We compute the Young's modulus and elastic constant C12 of 9 crystals of three elements with MACE-MPA-0, using MACE, and collect the results in the table below.

| crystal | structure | Young's modulus (GPa) | C12 (GPa) |
|---|---|---|---|
| ZrVC2 | P4/mmm | 376.9 | 191 |
| Al6C3O2 | R-3m | 148.9 | 128 |
| HfWN2 | P-6 | 139.8 | 266 |
| GaIn4P5 | R3m | 77.6 | 48 |
| HfSiO4 | F-43m | 57.6 | 97 |
| GdMn2Sb2 | P-3m1 | 46.2 | 28 |
| In2TeS | R-3m | 40.4 | 25 |
| Zr2AuSe4 | spinel | 38.2 | 66 |
| CsGeBr3 | cubic perovskite | 34.0 | 9 |

The Young's modulus and the elastic constant C12 follow a common trend: where the Young's modulus is higher, the elastic constant C12 is usually higher too. The trend does not hold for GdMn2Sb2 and Zr2AuSe4. Although the Young's modulus of GdMn2Sb2 is higher (46.2 GPa against 38.2 GPa), its elastic constant C12 is lower (28 GPa against 66 GPa). With 376.9 GPa, ZrVC2 reaches the highest Young's modulus of the set. CsGeBr3 marks the other end with 34.0 GPa.